The table lists the density, mean nearest-neighbour distance and minimum direct gap of 12 crystals that contain oxygen, calculated with HSE06 in VASP. Unlike the calculated columns, the mean atomic mass comes from the formula.

| crystal | density (g/cm³) | mean nearest-neighbour distance (Å) | mean atomic mass (u) | minimum direct gap (eV) |
|---|---|---|---|---|
| VAuO3 (R-3) | 8.0 | 1.86 | 59.2 | 1.58 |
| TiSiO4 (I-4) | 1.9 | 1.65 | 23.3 | 6.19 |
| VInO4 (I4_1/a) | 5.8 | 1.80 | 38.3 | 3.35 |
| MgSiO3 (Cmcm) | 4.1 | 1.84 | 20.1 | 7.10 |
| SiGeO4 (F-43m) | 2.4 | 1.62 | 27.5 | 6.38 |
| Zn2SiO4 (Cmmm) | 5.5 | 1.81 | 31.8 | 3.84 |
| InBiO3 (Cm) | 7.5 | 2.09 | 74.4 | 4.62 |
| SnO2 (rutile) | 6.9 | 2.06 | 50.2 | 2.94 |
| ZrHf2TiO8 (C2/m) | 7.2 | 2.01 | 52.0 | 4.18 |
| LaAlAg2O4 (C2/m) | 6.2 | 2.02 | 55.7 | 2.88 |
| InCuSi2O6 (R3) | 5.6 | 1.83 | 33.1 | 2.45 |
| PNO (Cc) | 2.6 | 1.56 | 20.3 | 7.21 |

The minimum direct gap is usually smaller where the mean atomic mass is higher. The trend does not hold for InBiO3 and InCuSi2O6, among others: InBiO3 has the higher mean atomic mass of the two (74.4 u against 33.1 u) but a larger minimum direct gap (4.62 eV against 2.45 eV). The largest minimum direct gap in the table belongs to PNO (7.21 eV), the smallest minimum direct gap to VAuO3 (1.58 eV).

The calculations say nothing about whether every one of these crystals can be made. Some are purely hypothetical.